# Densities of states near the Fermi level for a set of crystals of the WC type

The table lists densities of states near the Fermi level for 17 crystals of the WC type, calculated with WC in FLEUR. The crystal structures were relaxed with PBEsol beforehand. The column for mean atomic mass is computed from the formula alone.

```
crystal  mean atomic mass (u)  DOS within 0.2 eV of the Fermi level (states/eV per atom)
SiC                      20.0                                                      0.291
MoB                      53.4                                                      0.909
NbN                      53.5                                                      0.117
MoC                      54.0                                                      0.208
CoCu                     61.2                                                      1.019
NbP                      61.9                                                      0.256
MoP                      63.5                                                      0.387
SnC                      65.4                                                      0.468
TiRh                     75.4                                                      1.447
CoAg                     83.4                                                      1.097
ZnAg                     86.6                                                      0.302
TaN                      97.5                                                      0.035
LiIr                     99.6                                                      0.636
TaP                     106.0                                                      0.148
WP                      107.4                                                      0.379
CuIr                    127.9                                                      1.172
IrRu                    146.6                                                      0.860
```

The density of states near the Fermi level ranges from 0.035 states/eV per atom for TaN to 1.447 states/eV per atom for TiRh. In this table, density of states near the Fermi level and mean atomic mass appear unrelated. Averaged over the 3 entries that contain iridium, the density of states near the Fermi level is 0.889 states/eV per atom, compared with 0.504 states/eV per atom for the rest.